This table holds calculated values for 8 crystals that contain chlorine. It gives their band gaps. HSE03 in VASP was used. The geometries used here were relaxed with another method, PBEsol. The calculations do not give the mean atomic mass. The formula does.

```
crystal	mean atomic mass (u)	band gap (eV)
Cs2Pb2Br3Cl3 (P-4m2)	103	2.194
Rb2TeBr3Cl3 (R3m)	72	2.735
ScCl3 (P6_3/m)	38	4.336
YCl3 (P6_3/m)	49	5.121
Cs2PdCl6 (Fm-3m)	65	2.326
K4Br3Cl (Pm-3m)	54	5.603
LaCl3 (P6_3/m)	61	5.550
Cs2Pb2Br3Cl3 (P4mm)	103	2.060
```

The band gap is largest for K4Br3Cl (5.603 eV) and smallest for Cs2Pb2Br3Cl3 (P4mm) (2.060 eV). The band gap and the mean atomic mass tend to move in opposite directions. A larger band gap mostly goes with a lower mean atomic mass. Compare K4Br3Cl and ScCl3. K4Br3Cl has a larger band gap, 5.603 eV against 4.336 eV. Yet its mean atomic mass is higher, 54 u against 38 u.